### Calculated density and lattice parameter a for crystals of space group Pm that contain arsenic

For 17 crystals of space group Pm that contain arsenic, I calculated the density and lattice parameter a with MACE-MPA-0+D3(BJ) in MACE, and the results are in the table below. The average atomic mass column needs no calculation beyond the formula itself.

| crystal | mean atomic mass (u) | density (g/cm³) | a (Å) |
|---|---|---|---|
| Al2Ga2AsP3 | 45.2 | 3.599 | 5.5167 |
| AlGaAsP | 50.7 | 3.919 | 5.5689 |
| Al2Ga2As3P | 56.1 | 4.218 | 5.6314 |
| Ga2In2As3P | 78.1 | 5.202 | 5.8109 |
| ScVAs2Br2 | 67.6 | 4.768 | 6.2949 |
| Al2GaBAs4 | 54.3 | 4.385 | 6.3675 |
| GaAl3As4 | 56.3 | 4.076 | 6.6001 |
| Al3InAs4 | 61.9 | 4.266 | 6.7182 |
| BiSb6AsSe12 | 98.1 | 6.265 | 6.9585 |
| Al3GaIn4As2P6 | 59.1 | 4.178 | 7.0029 |
| Al3SbAs2 | 58.8 | 3.989 | 7.1201 |
| Ga3SbAs2 | 80.1 | 5.394 | 7.1438 |
| In7BAs2P6 | 71.9 | 4.868 | 7.1587 |
| GaIn5As5P | 87.5 | 5.334 | 7.3784 |
| GaIn5As6 | 91.1 | 5.447 | 7.4230 |
| GaIn5Sb3AsP2 | 95.5 | 5.353 | 7.6183 |
| In3SbAs2 | 102.7 | 5.567 | 7.6610 |

There is a tendency for a higher mean atomic mass to come with a larger lattice parameter a. Compare Ga2In2As3P with Al3SbAs2. The mean atomic mass of Ga2In2As3P is higher (78.1 u against 58.8 u), and still its lattice parameter a of 5.8109 Å is smaller than that of Al3SbAs2, which is 7.1201 Å. BiSb6AsSe12 and In7BAs2P6 are another exception: BiSb6AsSe12 has the higher mean atomic mass (98.1 u against 71.9 u), yet its lattice parameter a is smaller than that of In7BAs2P6 (6.9585 Å against 7.1587 Å). With one element moving down its group, as in Al3SbAs2 7.1201 Å, Ga3SbAs2 7.1438 Å, In3SbAs2 7.6610 Å, the lattice parameter a rises throughout.